## Computed values of longitudinal speed of sound, elastic constant C44 and elastic constant C33 in crystals that contain platinum

The workflow computed longitudinal speed of sound, elastic constant C44 and elastic constant C33 for 12 crystals that contain platinum. It used EAM as the method and LAMMPS as the program. The results are collected in the following table.

```
crystal            longitudinal speed of sound (km/s)  C44 (GPa)  C33 (GPa)
Pd2Pt7 (P-31m)                                  4.333       57.3     379.22
Fe3PdPt3 (R3)                                   4.373       47.6     345.77
PdPt (P4/mmm)                                   4.566       84.7     323.37
AlCuPt6 (P4/mmm)                                4.355       86.1     302.89
Fe3CoPt2 (P3m1)                                 4.143       48.6     261.53
Fe3Pd3Pt2 (P-4m2)                               4.648       91.6     243.31
CoNi6Pt (P4/mmm)                                5.111      112.3     242.38
Fe4CoPt5 (P4/mmm)                               4.270       89.8     235.02
Fe2Ni3Pt3 (P-4m2)                               4.226       85.8     230.10
FeCo2Ni4Pt (P4mm)                               4.910      110.3     209.37
AgPt (NiAs type)                                3.932       39.4     190.25
NiCu6Pt (P4/mmm)                                4.469       90.5     187.75
```

The longitudinal speed of sound is highest for CoNi6Pt (5.111 km/s) and lowest for AgPt (3.932 km/s). As a rule, the longitudinal speed of sound is higher in crystals whose elastic constant C44 is higher. Fe2Ni3Pt3 and Fe3PdPt3 are an example of an exception. Although the elastic constant C44 of Fe2Ni3Pt3 is higher, at 85.8 GPa against 47.6 GPa, its longitudinal speed of sound is lower, at 4.226 km/s against 4.373 km/s. The mean longitudinal speed of sound is 4.679 km/s for the 4 crystals that contain nickel and 4.327 km/s for all others.